**Volume per atom, formation energy and density of selected crystals that contain tin**

We report the volume per atom, formation energy and density of 7 crystals that contain tin. All values were obtained from AM05 calculations performed with VASP.

```
crystal,volume per atom (Å³),formation energy (eV/atom),density (g/cm³)
Cu5PdSn6 (P-3m1),18.4,-0.15,8.52
GeSn (P2),22.6,0.10,7.01
CaLiSn (P-6m2),24.5,-0.55,3.74
Os4GeSn3 (R3),16.5,0.33,14.98
SiSn (Cm),26.8,0.13,4.54
RuOs3GeSn3 (P1),16.4,0.21,13.94
Zr3Mn3Sn2 (P-6m2),18.4,0.00,7.61
```

With some exceptions, the crystals with a higher density show a smaller volume per atom. One departure from the trend concerns Os4GeSn3 and RuOs3GeSn3: the density of Os4GeSn3 is higher (14.98 g/cm³ versus 13.94 g/cm³), yet its volume per atom (16.5 Å³) is larger than that of RuOs3GeSn3 (16.4 Å³).

The higher density of Os4GeSn3 relative to RuOs3GeSn3, despite its larger volume per atom, follows from the mean atomic mass: 148.71 u for Os4GeSn3 against 137.56 u for RuOs3GeSn3. Separating the 3 crystals that contain germanium from the rest gives mean volume per atom values of 18.5 Å³ and 22.0 Å³, respectively. Among the crystals considered, SiSn has the largest volume per atom (26.8 Å³), while RuOs3GeSn3 has the smallest (16.4 Å³).